Reading a table of films that contain fluorine: surface energy and band gap

Here 12 films that contain fluorine are set out with their surface energy and band gap. None of these figures is measured: each was computed with PBEsol in the unnamed plane-wave code.

\begin{tabular}{lrrrr}
\hline
crystal & crystal structure & film & surface energy (J/m²) & band gap (eV) \\
\hline
CsAgF3(100) & I4/mcm & 12.6 Å & 0.28 & 0.00 \\
BaAlGeF(101) & P4/nmm & 15.5 Å & 0.70 & 0.00 \\
Co2NF(010) & C2/m & 8.5 Å & 0.38 & 0.00 \\
Sr2NF(001) & Fd-3m & 7.9 Å & 0.52 & 0.92 \\
ZnSnF6(10-10) & R-3 & 7.6 Å & 0.65 & 2.19 \\
Cs2PtH3F3(110) & Fmm2 & 6.2 Å & 0.15 & 2.70 \\
CdF2(110) & fluorite & 21.0 Å & 0.58 & 2.77 \\
InF3(11-20) & R-3c & 13.5 Å & 0.71 & 2.86 \\
Cs3AlF6(110) & Fm-3m & 9.8 Å & 0.29 & 5.06 \\
K2NaAlF6(110) & Fm-3m & 8.6 Å & 0.51 & 5.50 \\
BaMgF4(010) & Cmc2\_1 & 14.6 Å & 0.32 & 6.66 \\
K2SiF6(110) & Fm-3m & 8.6 Å & 0.19 & 6.86 \\
\hline
\end{tabular}

Knowing the band gap of a crystal in this table tells us little about its surface energy.